Below you'll find density, mean nearest-neighbour distance and formation energy of 18 crystals that contain zirconium, as calculated with PBE in VASP 6.6.1.

| crystal | structure | density (g/cm³) | mean nearest-neighbour distance (Å) | formation energy (eV/atom) |
|---|---|---|---|---|
| ZrV | Cmmm | 6.5 | 2.79 | 0.3034 |
| ZrHfMn2Si2 | P-62m | 7.9 | 2.54 | -0.6845 |
| ZrPtRuSi2 | I-4m2 | 9.3 | 2.49 | -0.8602 |
| Zr5CN4 | I4/m | 7.1 | 2.30 | -1.6262 |
| Zr2HfCN2 | P3m1 | 9.0 | 2.29 | -1.5296 |
| Zr2TiC3 | P-3m1 | 6.1 | 2.28 | -0.8632 |
| Zr5Hf2N7 | R-3m | 9.0 | 2.28 | -1.7613 |
| BaZr2SnO6 | P4/mmm | 6.0 | 2.27 | -2.8181 |
| ZrNbCN | Pmmm | 7.4 | 2.25 | -1.0956 |
| ZrMoC2 | R-3m | 7.6 | 2.24 | -0.4745 |
| Zr3Hf3TiN7 | I4mm | 9.7 | 2.23 | -1.7354 |
| BaSrZrSnO6 | I-4 | 6.1 | 2.22 | -2.7752 |
| Zr2HfPb3O9 | Cmmm | 8.5 | 2.21 | -2.4927 |
| ZrMo3N4 | Cmmm | 8.5 | 2.16 | -0.4974 |
| ZrHfO4 | Cmmm | 7.2 | 2.10 | -3.4792 |
| ZrHf3O8 | C2/c | 9.2 | 2.06 | -3.4908 |
| Zr2NbGeO8 | P-4m2 | 5.8 | 2.01 | -2.6155 |
| ZrTiSi2N4O2 | P1 | 3.2 | 1.73 | -1.7430 |

Comparing density with mean nearest-neighbour distance across the table, I don't see a clear pattern. Of all entries, Zr3Hf3TiN7 shows the highest density, 9.7 g/cm³, and ZrTiSi2N4O2 the lowest, 3.2 g/cm³. For the 7 entries that contain hafnium, the mean density comes to 8.6 g/cm³. The remaining crystals average 6.7 g/cm³.